# Minimum optical phonon frequency, bulk modulus and formation energy in crystals that contain sodium

Calculations with AM05 in SIESTA 5.4.2 give the minimum optical phonon frequency, bulk modulus and formation energy of the 9 crystals that contain sodium shown in the table.

| crystal | min. optical phonon at Γ (cm⁻¹) | bulk modulus (GPa) | formation energy (eV/atom) |
|---|---|---|---|
| NaCaLaCl6 (P312) | 29.8 | 29 | −2.421 |
| NaCaLaBr6 (P312) | 20.8 | 24 | −2.139 |
| Na3Li2Cl5 (C2/m) | 53.0 | 25 | −1.887 |
| Na2NiO2 (I4/mmm) | 124.0 | 32 | −1.037 |
| NaLiHgTe2 (P-4m2) | 30.0 | 33 | −0.578 |
| Na2Cd3Te4 (P-43m) | 36.7 | 30 | −0.466 |
| NaAgHgTe2 (P-4m2) | 26.8 | 39 | −0.272 |
| NaSn3 (Cu3Au type) | 49.8 | 39 | −0.123 |
| NaCd3 (Cu3Au type) | 76.2 | 40 | −0.015 |

NaCd3 has the highest formation energy in the table, at −0.015 eV/atom, and NaCaLaCl6 the lowest, at −2.421 eV/atom. Crystals with a higher bulk modulus generally have a higher formation energy. The tendency does not hold for NaCaLaCl6 and NaCaLaBr6: the bulk modulus of NaCaLaCl6 is higher (29 GPa against 24 GPa), while its formation energy is lower (−2.421 eV/atom against −2.139 eV/atom). Crystals that contain tellurium, 3 in number, average a formation energy of −0.439 eV/atom, the others −1.270 eV/atom.